Below are the mean nearest-neighbour distance and density of states near the Fermi level of 16 films that contain gold. None of these numbers are measured. They come from PBEsol calculations done in Quantum ESPRESSO.

```
crystal         crystal structure                     film  mean nearest-neighbour distance (Å)  DOS within 0.2 eV of the Fermi level (states/eV per atom)
AgAu2(010)                   Immm                   10.2 Å                               2.8453                                                      0.269
CuAu3(111)             Cu3Au type                    4.6 Å                               2.6944                                                      0.316
MgAu(110)               CsCl type                   18.4 Å                               2.7963                                                      0.317
MgCdAu2(110)                    –   9 Å, Cd at the surface                               2.7743                                                      0.332
InAu(110)                       –  10 Å, Au at the surface                               2.7311                                                      0.332
MgGaAu2(10-10)           P6_3/mmc                   11.4 Å                               2.6310                                                      0.350
AlAu2Sn(11-20)              P-6m2                    6.1 Å                               2.6373                                                      0.354
AuSn4(001)                   Ccce                   13.0 Å                               2.7766                                                      0.471
In4Au(100)                   C2/m                   12.3 Å                               2.8936                                                      0.473
YAuPb(110)           half-Heusler                    9.5 Å                               2.8655                                                      0.489
AuRhPb4(100)                 I422                   13.9 Å                               2.8384                                                      0.510
Mn2CoAu(110)               P4/mmm                    8.4 Å                               2.4944                                                      0.612
TiAu4(100)                   I4/m                    9.7 Å                               2.7547                                                      0.624
LaAu2(10-11)               P6/mmm                    5.4 Å                               2.8144                                                      0.631
LaAu(010)                    Cmcm                    5.7 Å                               3.0338                                                      1.141
AuPt3(001)                   C2/c                    6.9 Å                               2.7433                                                      1.567
```

Comparing the density of states near the Fermi level with the mean nearest-neighbour distance across the table, no obvious trend shows up. The largest mean nearest-neighbour distance in the table belongs to LaAu(010) (3.0338 Å), and the smallest to Mn2CoAu(110) (2.4944 Å).